# Crystals that contain fluorine and their calculated net spin moments per atom

For this part of the work we calculated the net spin moments per atom of 11 crystals that contain fluorine, using r2SCAN as implemented in VASP 6.6.1, and the results are collected in the table below. Before these calculations, the crystal structures had been relaxed with PBE+U. No calculation stands behind the mean atomic mass, which we obtained from the formula of each crystal.

| crystal | structure | net moment per atom (μB) | mean atomic mass (u) |
|---|---|---|---|
| RbFeF4 | Pmmn | 0.000 | 36.22 |
| Na3Fe2F7 | I4/mmm | 0.000 | 26.14 |
| CoNiCuF6 | P4_2nm | 0.000 | 32.80 |
| MgVAg2F7 | Imma | 0.000 | 38.54 |
| RbNi2F6 | C2/c | 0.000 | 35.20 |
| AlNiAgF6 | P321 | 0.222 | 34.17 |
| Rb2KMnF7 | P4/mbm | 0.273 | 36.18 |
| CsYCoF6 | P2_1/m | 0.333 | 43.86 |
| ZrTlFeF7 | Cmcm | 0.400 | 48.44 |
| MnCrTl2F7 | Imma | 0.727 | 58.97 |
| GaCo2O3F | Pnma | 0.857 | 36.37 |

The table suggests that a larger net spin moment per atom goes, more often than not, with a higher mean atomic mass. Against this trend, AlNiAgF6 combines a larger net spin moment per atom than RbFeF4 (0.222 μB versus 0.000 μB) with a mean atomic mass that is lower (34.17 u versus 36.22 u). With a net spin moment per atom of 0.273 μB against 0.000 μB for MgVAg2F7, Rb2KMnF7 too has the larger net spin moment per atom of its pair, and yet its mean atomic mass, at 36.18 u, is lower than the 38.54 u found for MgVAg2F7.